## Density of states near the Fermi level, change in volume per atom and maximum atomic spin moment for a set of point defects in crystals that contain ruthenium

Calculations with PBEsol, carried out in Quantum ESPRESSO, yielded the density of states near the Fermi level, change in volume per atom and maximum atomic spin moment of the 10 point defects in crystals that contain ruthenium shown in the table.

| crystal | crystal structure | defect | DOS within 0.4 eV of the Fermi level (states/eV per atom) | change in volume (%) | max. spin moment of an atom (μB) |
|---|---|---|---|---|---|
| ZnRu2Si | P4/mmm | 25% Fe | 0.8 | −2.4 | 1.457 |
| Al4CoNiRu2 | R-3m | Mn-doped, cell of 32 atoms | 0.3 | −0.7 | 0.001 |
| Ru | fcc | Fe-doped, cell of 27 atoms | 1.0 | −0.6 | 2.046 |
| Ta3Ru | P4/mmm | Fe-doped, cell of 32 atoms | 0.6 | −0.5 | 0.860 |
| BaRu2As2 | I4/mmm | 25% Cr | 0.7 | 0.1 | 2.183 |
| Sr2TiRuO6 | P4/mmm | 8.33% N | 0.1 | 0.3 | 0.003 |
| Al2CoRu | R-3m | Fe-doped, cell of 32 atoms | 0.6 | 0.4 | 1.768 |
| Sr2HfRuO6 | C2/m | 16.7% N | 0.4 | 0.8 | 0.560 |
| Sr2ZrRuO6 | I4/m | 8.33% F | 0.3 | 1.0 | 0.892 |
| VFeRu2 | Heusler | 25% Ta | 0.9 | 2.6 | 3.070 |

In the present data, the change in volume per atom and the maximum atomic spin moment are not related in any evident way. Among the crystals listed, VFeRu2 with 25% Ta has the largest change in volume per atom, at 2.6 %, and ZnRu2Si with 25% Fe the smallest, at −2.4 %.